In the following table, 9 films with (10-10) faces are compared by their density of states near the Fermi level and work function, each value calculated with r2SCAN in VASP. Before these calculations, all structures were relaxed with PBEsol.

| crystal | crystal structure | film | DOS within 0.2 eV of the Fermi level (states/eV per atom) | work function (eV) |
|---|---|---|---|---|
| La(10-10) | hcp | 12.7 Å | 1.73 | 3.032 |
| Y(10-10) | hcp | 15.6 Å | 1.72 | 3.422 |
| NbN(10-10) | – | 10 Å, Nb at the surface | 0.41 | 3.764 |
| ZrHfN2(10-10) | R-3m | 4.6 Å | 0.29 | 3.834 |
| IrSn(10-10) | NiAs type | 6.9 Å | 0.44 | 4.456 |
| NiSb(10-10) | NiAs type | 10.2 Å | 0.60 | 4.593 |
| Cu(10-10) | hcp | 13.1 Å | 0.33 | 4.683 |
| Hf3W(10-10) | – | 11 Å, W at the surface | 1.31 | 4.722 |
| VP(10-10) | NiAs type | 8.0 Å | 0.91 | 4.845 |

Judging from these values, work function and density of states near the Fermi level are not related in any evident manner.